**Computed volume per atom and formation energy for a set of crystals of space group P3m1**

This table collects the calculated volume per atom and formation energy of 11 crystals of space group P3m1. UPET serves for all calculations, which use PET-OMAD-S+D3(BJ).

| crystal | volume per atom (Å³) | formation energy (eV/atom) |
|---|---|---|
| Hg3Te2Se | 31.469 | −0.059 |
| Zn3Te2Se | 25.196 | −0.384 |
| Bi2TeSe | 29.446 | −0.253 |
| ScAlN2 | 11.996 | −1.607 |
| GaAlN2 | 10.740 | −1.114 |
| ScGaAs2 | 24.325 | −0.471 |
| Al5InSb6 | 28.977 | −0.016 |
| MoSeS | 17.433 | −0.891 |
| Cd3Te2Se | 31.002 | −0.326 |
| Ga3InAs4 | 23.319 | −0.207 |
| Zn5HgTe3Se3 | 25.179 | −0.361 |

Of all entries, Al5InSb6 shows the highest formation energy, at −0.016 eV/atom, while ScAlN2 shows the lowest formation energy, at −1.607 eV/atom. The formation energy and the volume per atom follow a common trend: where the formation energy is higher, the volume per atom is usually larger too. The trend does not hold for Ga3InAs4 and Zn3Te2Se. Although the formation energy of Ga3InAs4 is higher (−0.207 eV/atom against −0.384 eV/atom), its volume per atom is smaller (23.319 Å³ against 25.196 Å³). The series Zn3Te2Se −0.384 eV/atom, Cd3Te2Se −0.326 eV/atom, Hg3Te2Se −0.059 eV/atom differs in one element only, taken down a group, and shows a formation energy that rises throughout. For the 3 entries that contain aluminium, the average formation energy comes to −0.912 eV/atom, while the remaining entries average −0.369 eV/atom.